**Table of Fermi velocities for crystals of space group P-6m2**

The table holds calculated Fermi velocities. It covers 7 crystals of space group P-6m2. The method is LDA, and the program is ABINIT 10.8.3. The structures used here come from an earlier relaxation with PBE. The column of mean atomic mass comes from the chemical formula alone.

| crystal | mean atomic mass (u) | mean Fermi velocity (×10⁵ m/s) |
|---|---|---|
| GaBC | 31 | 7.398 |
| ZnBC | 29 | 9.572 |
| NbMoN2 | 54 | 3.819 |
| InBC | 46 | 6.881 |
| TaNbN2 | 75 | 4.330 |
| HfNbN2 | 75 | 4.571 |
| SiBC | 17 | 12.536 |

The Fermi velocity ranges from 3.819 ×10⁵ m/s for NbMoN2 to 12.536 ×10⁵ m/s for SiBC. The mean atomic masses mostly run against the Fermi velocities. A crystal with a higher Fermi velocity usually has a lower mean atomic mass. HfNbN2 and NbMoN2 are one exception to this. The Fermi velocity of HfNbN2 is higher (4.571 ×10⁵ m/s against 3.819 ×10⁵ m/s). Its mean atomic mass is higher (75 u against 54 u). The mean Fermi velocity is 4.240 ×10⁵ m/s for the 3 crystals that contain niobium. For the remaining crystals it is 9.097 ×10⁵ m/s.